### Density, formation energy, longitudinal speed of sound and transverse speed of sound in a set of crystals that contain tantalum

We used UPET with PET-OMAD-S to calculate the density, formation energy, longitudinal speed of sound and transverse speed of sound of 14 crystals that contain tantalum. The table shows what came out.

```
crystal,structure,density (g/cm³),formation energy (eV/atom),longitudinal speed of sound (km/s),transverse speed of sound (km/s)
HfTiTaN3,P-3m1,11.961,-1.6644,6.2,3.372
TaNbVN3,Amm2,10.203,-1.3252,7.5,4.483
Hf2Ta2CN3,P-6m2,14.297,-1.3105,5.8,3.288
TiTa2N,P4/nmm,12.765,-0.9101,4.8,2.318
Ta2CS,R-3m,12.540,-0.7520,4.8,2.329
TiTa2Nb2C5,Cm,10.100,-0.7497,6.9,3.890
TaNbC2,C2,11.255,-0.6633,6.5,3.575
TaAs2,C2/m,10.339,-0.5211,4.9,2.856
Ta3Pt,Pm-3n,18.153,-0.4348,4.4,2.329
TaW2Si3,Cm,11.942,-0.3187,5.6,3.153
Ta3AlC,Pm-3m,12.689,-0.2853,4.8,2.133
Ti2TaBi,P4/mmm,10.861,-0.1100,3.9,1.910
HfTaCu2,P-6m2,12.773,0.2367,3.6,1.283
TaGaC2,P6_3mc,8.530,0.3198,5.4,2.641
```

TaNbVN3 comes out with the highest transverse speed of sound in the table, 4.483 km/s, while HfTaCu2 has the lowest, 1.283 km/s. In general, the transverse speed of sound and the longitudinal speed of sound go up together, although not in every case. One case that goes against this is Ta3Pt compared with Ta3AlC. With a transverse speed of sound of 2.329 km/s against 2.133 km/s, Ta3Pt has the higher transverse speed of sound, but its longitudinal speed of sound of 4.4 km/s is lower than the 4.8 km/s of Ta3AlC. We split the table into the 3 crystals that contain niobium and the others. The mean transverse speed of sound is 3.983 km/s for the first group and 2.510 km/s for the second.